Exercise: lattice parameter a, band gap and density across crystals with the rock-salt structure that contain hydrogen

In this exercise we work with 10 crystals with the rock-salt structure that contain hydrogen, whose lattice parameter a, band gap and density were computed at the r2SCAN level in GPAW 26.7.0. Keep in mind that the mean atomic mass follows from the formula alone.

| crystal | a (Å) | band gap (eV) | density (g/cm³) | mean atomic mass (u) |
|---|---|---|---|---|
| LiH | 4.0306 | 3.628 | 0.81 | 3.97 |
| NiH | 3.6851 | 0.000 | 7.92 | 29.85 |
| CuH | 3.8611 | 0.000 | 7.45 | 32.28 |
| RbH | 5.9984 | 3.322 | 2.66 | 43.24 |
| PdH | 4.1137 | 0.000 | 10.25 | 53.71 |
| NaH | 4.7944 | 4.399 | 1.45 | 12.00 |
| VH | 3.9399 | 0.000 | 5.64 | 25.98 |
| CsH | 6.3842 | 2.675 | 3.42 | 66.96 |
| CoH | 3.6942 | 0.000 | 7.90 | 29.97 |
| KH | 5.6390 | 3.895 | 1.49 | 20.05 |

As a rule, though not without exceptions, a larger band gap goes together with a larger lattice parameter a in this table. Against the tendency, NaH combines a larger band gap than CsH (4.399 eV against 2.675 eV) with a lattice parameter a that is smaller (4.7944 Å against 6.3842 Å). Going down a group for a single element gives the series LiH 4.0306 Å, NaH 4.7944 Å, KH 5.6390 Å, RbH 5.9984 Å, CsH 6.3842 Å, along which the lattice parameter a increases at every step.